# Values of band gap and mean nearest-neighbour distance in crystals of space group R-3m that contain selenium

We computed the band gap and mean nearest-neighbour distance of 6 crystals of space group R-3m that contain selenium at the r2SCAN level in GPAW 26.7.0, and the table gathers the values. Unlike the calculated values, the mean atomic mass comes from the formula rather than from the calculations.

```
crystal   mean atomic mass (u)  band gap (eV)  mean nearest-neighbour distance (Å)
ScTlSe2                 101.82          0.881                                2.868
YTlSe2                  112.81          1.541                                2.988
Pb2SeS                  131.36          0.617                                3.015
Cu3AgSe2                 76.08          0.000                                2.554
LaTlSe2                 125.31          1.959                                3.111
MgCdSe2                  73.66          1.157                                2.775
```

As a rule, though not a strict one, the mean nearest-neighbour distance increases along with the mean atomic mass. Compare Pb2SeS and LaTlSe2. Pb2SeS has the higher mean atomic mass, 131.36 u against 125.31 u, yet the mean nearest-neighbour distance of Pb2SeS, at 3.015 Å, is smaller than the 3.111 Å of LaTlSe2. The mean nearest-neighbour distance grows steadily along ScTlSe2 2.868 Å, YTlSe2 2.988 Å, LaTlSe2 3.111 Å, as one element is replaced by the next one down its group. At the top end of the mean nearest-neighbour distance values sits LaTlSe2 with 3.111 Å. At the bottom end is Cu3AgSe2 with 2.554 Å.